### A survey of crystals that contain gallium by calculated density, longitudinal speed of sound, Poisson's ratio and shear modulus

In what follows, 12 crystals that contain gallium are compared by their density, longitudinal speed of sound, Poisson's ratio and shear modulus, all calculated with SevenNet-0 in SevenNet.

```
crystal             density (g/cm³)  longitudinal speed of sound (km/s)  Poisson's ratio  shear modulus (GPa)
Sc2GaSbTe5Se (Pm)             5.179                                 1.8            0.229                    6
AlGa3Te2Se2S2 (P1)            4.134                                 2.9            0.233                   12
Ga2Se2S (Cm)                  4.395                                 3.1            0.241                   15
MgGa2Se4 (I-4)                4.342                                 3.6            0.277                   17
GaSbO4 (P3_121)               4.380                                 3.1            0.277                   13
Al3GaIn2N6 (P1)               5.202                                 7.4            0.283                   87
Lu2AlGaO6 (Cm)                7.470                                 5.1            0.298                   56
Al3GaAs2P2 (Pm)               3.392                                 6.0            0.306                   35
AlGaIn3P5 (Imm2)              4.120                                 5.0            0.306                   29
Sc2AlGa2N5 (R3m)              5.373                                 8.0            0.309                   94
Al5GaAs3P3 (P31m)             3.255                                 6.1            0.310                   34
Ga2FeCo (Pmc2_1)              8.342                                 4.2            0.370                   30
```

Of the crystals listed, Ga2FeCo has the highest Poisson's ratio, 0.370, and Sc2GaSbTe5Se the lowest, 0.229. As a rule, the longitudinal speed of sound tends to be higher where the Poisson's ratio is higher.

Against this tendency, Ga2FeCo has a higher Poisson's ratio than Al3GaIn2N6 (0.370 against 0.283) but a lower longitudinal speed of sound (4.2 km/s against 7.4 km/s). AlGaIn3P5 and Sc2AlGa2N5 have nearly the same Poisson's ratio (0.306 and 0.309) but clearly different longitudinal speeds of sound (5.0 km/s and 8.0 km/s). Among the 4 crystals that contain selenium, the mean Poisson's ratio is 0.245, compared with 0.307 for the remaining ones.